Here 12 silicon-doped crystals are set side by side by their change in volume per atom, distance to the site's neighbours and substitution energy. Every value was computed with MACE-MPA-0 using MACE 0.3.16.

| crystal | crystal structure | defect | change in volume (%) | mean distance to neighbours (Å) | substitution energy (eV) |
|---|---|---|---|---|---|
| Al3Ni | Cmmm | Si-doped, cell of 32 atoms | -0.60 | 2.69 | 0.2 |
| SrIn2As2 | P6_3/mmc | Si-doped, cell of 30 atoms | -0.38 | 2.65 | 1.4 |
| LaAl3Ag | I4mm | Si-doped, cell of 45 atoms | -0.52 | 2.62 | -0.2 |
| PdGe | Pnma | Si-doped, cell of 32 atoms | -0.71 | 2.62 | -0.1 |
| MgScGaSnN4 | Pm | Si-doped, +3.6% biaxial strain in the (100) plane, cell of 32 atoms | 3.05 | 2.45 | 3.5 |
| Fe2CoGe | F-43m | Si-doped, cell of 32 atoms | -0.80 | 2.44 | -0.8 |
| Ga2In6As7P | Pm | Si-doped, cell of 32 atoms | -0.49 | 2.44 | 1.0 |
| AlIn3Sb3N | R3m | Si-doped, +1.2% biaxial strain in the (0001) plane, cell of 32 atoms | 2.13 | 2.43 | 0.6 |
| Al3P2N | C222 | Si-doped, cell of 24 atoms | 6.68 | 2.40 | 3.6 |
| Al4Ga4As3P5 | Cm | Si-doped, cell of 32 atoms | 0.78 | 2.40 | 1.5 |
| BP | I-4m2 | Si-doped, +1.5% biaxial strain in the (001) plane, cell of 32 atoms | 1.85 | 2.19 | 1.2 |
| Ga4InCu3O8 | Pmm2 | Si-doped, cell of 32 atoms | -1.67 | 1.85 | -1.4 |

The distance to the site's neighbours and the change in volume per atom show no clear connection in this table. Among the 4 entries that contain gallium, the mean distance to the site's neighbours is 2.29 Å, while for the others it is 2.50 Å. Although Si-doped AlIn3Sb3N and Si-doped Al3P2N share almost the same distance to the site's neighbours, namely 2.43 Å and 2.40 Å, they differ markedly in change in volume per atom, with 2.13 % and 6.68 %. These are neutral defects, and their energies are measured against the pure elements with which atoms are exchanged.